# Table of distance to the site's neighbours, change in volume per atom and density of states near the Fermi level for point defects in crystals that contain titanium

The table below lists 10 point defects in crystals that contain titanium. For each crystal it gives the distance to the site's neighbours, change in volume per atom and density of states near the Fermi level. All values were calculated with PBEsol in CP2K.

| crystal | crystal structure | defect | mean distance to neighbours (Å) | change in volume (%) | DOS within 0.4 eV of the Fermi level (states/eV per atom) |
|---|---|---|---|---|---|
| LiTiO2 | R-3m | 25% Bi | 2.3018 | 14.937 | 0.480 |
| Ti4C3 | C2/m | 6.25% Pb, +3% biaxial strain in the (10-10) plane | 2.3248 | 2.762 | 0.528 |
| Ti2Cu | I4/mmm | 20% Au | 2.8003 | 2.405 | 0.764 |
| TiN | I4/mmm | 25% C, −0.75% biaxial strain in the (001) plane | 2.0865 | 0.896 | 0.333 |
| ZrTiSi2Ge2 | P2 | 16.7% Hf | 2.8396 | 0.873 | 0.354 |
| HfTi3N2 | Pmn2_1 | 12.5% C | 2.1393 | 0.730 | 0.509 |
| ZrTiNO | R3m | 14.3% Nb | 2.2519 | 0.669 | 0.383 |
| Ti2Si3Ge | P2/c | 8.33% Nb | 2.8691 | 0.289 | 0.336 |
| LaTiSi2 | Pmc2_1 | 12.5% Nb | 2.6742 | -0.052 | 0.724 |
| Ti2SnC | P6_3/mmc | Sb-doped, +1.6% biaxial strain in the (0001) plane, cell of 32 atoms | 3.0697 | -0.318 | 0.507 |

We looked for a connection between the distance to the site's neighbours and the density of states near the Fermi level. In this table, none is clearly visible. A similar distance to the site's neighbours does not mean a similar density of states near the Fermi level. Ti2Cu with 20% Au has 2.8003 Å and ZrTiSi2Ge2 with 16.7% Hf has 2.8396 Å. Yet their density of states near the Fermi level values are 0.764 states/eV per atom and 0.354 states/eV per atom. The density of states near the Fermi level is highest for Ti2Cu with 20% Au. Its value is 0.764 states/eV per atom. The density of states near the Fermi level is lowest for TiN with 25% C. Its value is 0.333 states/eV per atom.